Listed below are the gap between filled and empty levels and maximum atomic spin moment of 8 point defects in crystals that contain tin, as obtained from calculations at the r2SCAN+rVV10 level with the unnamed code. The calculations were performed on structures that had been relaxed with r2SCAN beforehand.

```
crystal	crystal structure	defect	gap between filled and empty levels (eV)	max. spin moment of an atom (μB)
Rb2SnBr3Cl3	Fmm2	Cl interstitial, cell of 37 atoms	0.614	0.47
Ge2SnN4	P2_1/m	Ge vacancy (site 1 of 2), cell of 27 atoms	0.416	0.66
HfSn3O8	C222	Sn vacancy (site 1 of 2), cell of 35 atoms	0.261	0.76
SrSnO3	Imma	V-doped, cell of 30 atoms	0.772	0.86
Nb2FePtSn2	I-42d	Nb vacancy, cell of 23 atoms	0.000	2.16
Cu2ZnSnSe4	I-4	12.5% Cr	0.124	2.93
CoCu2SnS4	I-42m	Fe-doped, cell of 32 atoms	0.240	3.20
MnSnO3	R-3	Sn-on-Mn antisite, cell of 40 atoms	1.196	4.15
```

The maximum atomic spin moment ranges from 0.47 μB for the Cl interstitial in Rb2SnBr3Cl3 to 4.15 μB for the Sn-on-Mn antisite in MnSnO3. No consistent tendency in the gap between filled and empty levels can be read from the maximum atomic spin moment for this set of crystals.